**Computed band gaps for crystals that contain zinc**

This table collects LDA results for the band gaps of 10 crystals that contain zinc. I performed the calculations with GPAW. Before these calculations, I relaxed the crystal structures with a different method, PBEsol. The mean atomic mass is taken from the formula of each crystal and does not come from the computations.

| crystal | mean atomic mass (u) | band gap (eV) |
|---|---|---|
| Zn2CdAg (Heusler) | 87.76 | 0.0 |
| Zn3Te2Se (P-3m1) | 88.39 | 0.0 |
| MgZn2Hg3Te6 (P3m1) | 126.87 | 0.0 |
| Zn3CdO4 (P-43m) | 46.57 | 0.2 |
| Nb2ZnCdSe7 (C2) | 83.31 | 0.3 |
| ZnCo2S4 (spinel) | 44.50 | 0.5 |
| ZnCd3SeS3 (Cm) | 72.22 | 0.8 |
| ZnBeCd2Se4 (Pmm2) | 76.89 | 1.0 |
| Zn4Se3S (P-43m) | 66.31 | 1.3 |
| TiZnO3 (R-3) | 32.25 | 3.0 |

I observe a tendency for the mean atomic mass to decrease as the band gap increases, with some exceptions. An exception: ZnBeCd2Se4 has a larger band gap than Zn3CdO4 (1.0 eV against 0.2 eV), yet its mean atomic mass of 76.89 u is higher than the 46.57 u of Zn3CdO4. Zn4Se3S and ZnCo2S4 form a further counterexample. Here Zn4Se3S has the larger band gap, 1.3 eV compared with 0.5 eV for ZnCo2S4, whereas its mean atomic mass, 66.31 u, is higher than the 44.50 u found for ZnCo2S4. Band gaps calculated with LDA are usually smaller than measured ones.